Calculated values of substitution energy, gap between filled and empty levels and change in volume per atom across point defects in crystals that contain copper

What follows is a table of substitution energy, gap between filled and empty levels and change in volume per atom for 8 point defects in crystals that contain copper, computed with the unnamed plane-wave code at the HSE06 level.

```
crystal	crystal structure	defect	substitution energy (eV)	gap between filled and empty levels (eV)	change in volume (%)
InCuO2	R-3m	Se-doped, cell of 28 atoms	3.084	1.7	5.013
GaInCuAgSe4	I-4	Cd-doped, cell of 32 atoms	0.630	0.0	3.165
ZnCu2SiS4	Pmn2_1	Cd-doped, cell of 32 atoms	0.387	2.6	1.593
Cu2GeTeS2	Imm2	P-doped, cell of 30 atoms	1.593	0.0	-0.141
ZnCu2GeS4	I-42m	Si-doped, cell of 40 atoms	-0.907	1.8	-0.629
Cu2GeO4	I4_1/amd	Si-doped, cell of 28 atoms	-3.286	3.2	-0.834
Cu3PSe4	Pmn2_1	S-doped, cell of 32 atoms	-0.160	1.4	-1.020
CuBSe2	I-42d	S-doped, cell of 32 atoms	-0.370	2.4	-1.103
```

The substitution energy is highest for Se-doped InCuO2, with 3.084 eV, and lowest for Si-doped Cu2GeO4, with -3.286 eV. Across the table, crystals with a larger change in volume per atom tend to have a higher substitution energy as well, although the trend is not strict. One departure from this trend is Si-doped ZnCu2GeS4: its change in volume per atom of -0.629 % is larger than that of S-doped Cu3PSe4 (-1.020 %), yet its substitution energy, -0.907 eV, is lower than the -0.160 eV of S-doped Cu3PSe4. For the 3 crystals that contain germanium, the mean substitution energy comes to -0.867 eV, against 0.714 eV for the other entries.

The defects considered here are neutral, with energies given for atoms exchanged with the pure elements.